# Calculated bulk modulus, longitudinal speed of sound and Debye temperature for crystals of space group I-4m2

Below are bulk modulus, longitudinal speed of sound and Debye temperature of 11 crystals of space group I-4m2. We calculated them with UPET at the PET-OMat-S level. The mean atomic mass follows directly from each formula.

| crystal | mean atomic mass (u) | bulk modulus (GPa) | longitudinal speed of sound (km/s) | elastic Debye temperature (K) |
|---|---|---|---|---|
| TiCu2Ag | 70.71 | 125.5 | 4.54 | 270 |
| Ga2AgAsSe2 | 80.03 | 52.3 | 3.96 | 236 |
| Mg2HgSe2S | 73.20 | 46.7 | 3.90 | 214 |
| AlGa2In2P5 | 55.09 | 69.5 | 5.52 | 364 |
| AlGa2In2N5 | 46.61 | 148.8 | 6.61 | 524 |
| TiPtRuSi2 | 80.04 | 181.8 | 5.55 | 365 |
| LaEuP2O8 | 40.07 | 103.8 | 5.71 | 404 |
| B8Bi3SbAs4 | 70.93 | 100.9 | 5.48 | 435 |
| AlGa2In2As5 | 77.07 | 55.6 | 4.44 | 281 |
| ZrSi2C3 | 30.57 | 175.6 | 7.90 | 554 |
| Ga3In5Sb8 | 109.83 | 38.1 | 3.47 | 196 |

On the whole, the longitudinal speed of sound is higher in crystals whose Debye temperature is higher. An example against the trend: B8Bi3SbAs4 has a Debye temperature of 435 K, TiPtRuSi2 one of 365 K. The longitudinal speed of sound of B8Bi3SbAs4 is 5.48 km/s, which is lower than 5.55 km/s for TiPtRuSi2. One element moves down its group in AlGa2In2N5 6.61 km/s, AlGa2In2P5 5.52 km/s, AlGa2In2As5 4.44 km/s. Each step lowers the longitudinal speed of sound. The highest longitudinal speed of sound in the table belongs to ZrSi2C3, at 7.90 km/s. The lowest belongs to Ga3In5Sb8, at 3.47 km/s.